Band gap and effective electron mass of crystals that contain titanium

Here are 11 crystals that contain titanium. Their band gap and effective electron mass were calculated with revPBE in SIESTA 5.4.2. The structures were relaxed with PBE beforehand. The mean atomic mass needs no calculation, just the formula.

| crystal | structure | band gap (eV) | electron mass (mₑ) | mean atomic mass (u) |
|---|---|---|---|---|
| SrCaTiSnO6 | I-4 | 2.800 | 0.637 | 39.0 |
| BaCaTiSnO6 | I-4 | 2.632 | 0.634 | 44.0 |
| CaTiSnPbO6 | I-4 | 2.430 | 0.581 | 51.0 |
| Ba2ZrTiO6 | P4/mmm | 2.191 | 0.629 | 51.0 |
| Sr2CaTi2O7 | I4mm | 1.842 | 0.613 | 35.3 |
| SrCaTi2O6 | P4/mmm | 1.837 | 0.570 | 31.9 |
| TiSnPb2O6 | Pmm2 | 1.766 | 0.585 | 67.7 |
| Ba2TiSnO6 | Pmm2 | 1.545 | 0.344 | 53.7 |
| TiSiO4 | I4_1md | 1.544 | 1.992 | 23.3 |
| TiWO5 | Pmn2_1 | 1.159 | 0.827 | 44.5 |
| HfTiSi8C10 | Cm | 1.036 | 0.383 | 28.6 |

Here the mean atomic mass and the effective electron mass look unrelated.

Expect band gaps from revPBE to be somewhat smaller than experiment.